**Calculated effective hole mass, minimum direct gap and mean nearest-neighbour distance for crystals of three elements**

The table gives calculated effective hole mass, minimum direct gap and mean nearest-neighbour distance for 9 crystals of three elements. The calculations were done in VASP 6.6.1 at the r2SCAN-L level. The mean atomic mass in the table is not a calculated result, since it follows directly from the formula.

| crystal | structure | mean atomic mass (u) | hole mass (mₑ) | minimum direct gap (eV) | mean nearest-neighbour distance (Å) |
|---|---|---|---|---|---|
| PNO | I2_12_12_1 | 20 | 2.1 | 5.889 | 1.58 |
| SbNO | I2_12_12_1 | 51 | 2.8 | 1.512 | 1.95 |
| BaAsH | R3m | 71 | 0.3 | 1.335 | 2.00 |
| MgZrN2 | P3m1 | 36 | 0.6 | 3.134 | 2.08 |
| B5SbAs4 | R3m | 48 | 0.3 | 1.734 | 2.09 |
| LuSc3N4 | P-43m | 46 | 1.7 | 2.493 | 2.13 |
| BaSbH | R3m | 87 | 0.3 | 1.228 | 2.18 |
| HfGaAu | half-Heusler | 148 | 0.5 | 1.003 | 2.70 |
| CsYSe2 | R-3m | 95 | 0.5 | 2.739 | 3.06 |

Looking at the mean nearest-neighbour distance, the two ends are CsYSe2 (3.06 Å) and PNO (1.58 Å). Crystals with a higher mean atomic mass mostly also have a larger mean nearest-neighbour distance. This does not hold for BaAsH and LuSc3N4, though: the mean atomic mass of BaAsH is higher (71 u compared with 46 u), yet its mean nearest-neighbour distance is smaller than that of LuSc3N4 (2.00 Å compared with 2.13 Å).